I ran r2SCAN calculations in VASP 6.6.1 for 9 crystals of three elements, and the table below gives the effective electron mass and band gap that came out of them. The geometries come from an earlier relaxation with rev-vdW-DF2, not from these calculations. The mean atomic mass follows from the formula of each crystal and is not one of the calculated results.

| crystal | structure | electron mass (mₑ) | mean atomic mass (u) | band gap (eV) |
|---|---|---|---|---|
| InPO3 | R3m | 0.211 | 38.76 | 1.368 |
| Al3Ga5N8 | Pmm2 | 0.228 | 33.85 | 2.304 |
| SnPbO2 | Cmc2_1 | 0.287 | 89.48 | 1.764 |
| MgSn5O6 | P4mm | 0.393 | 59.49 | 0.760 |
| MgGeO2 | Pm | 0.400 | 32.23 | 2.454 |
| Sr3SnI8 | P3m1 | 0.451 | 116.40 | 2.222 |
| MgPb3O4 | I4mm | 0.474 | 88.74 | 2.483 |
| SiSn2S4 | P2_1/c | 0.773 | 56.25 | 2.089 |
| Ga2PCl | P-6m2 | 0.828 | 51.47 | 1.111 |

- MgPb3O4 comes out with the largest band gap in the table (2.483 eV), and MgSn5O6 with the smallest band gap (0.760 eV).
- The band gap and the mean atomic mass do not seem to be connected in any obvious way here.
- MgGeO2 and MgPb3O4 have nearly the same band gap, 2.454 eV and 2.483 eV, yet their mean atomic masses differ clearly, at 32.23 u and 88.74 u.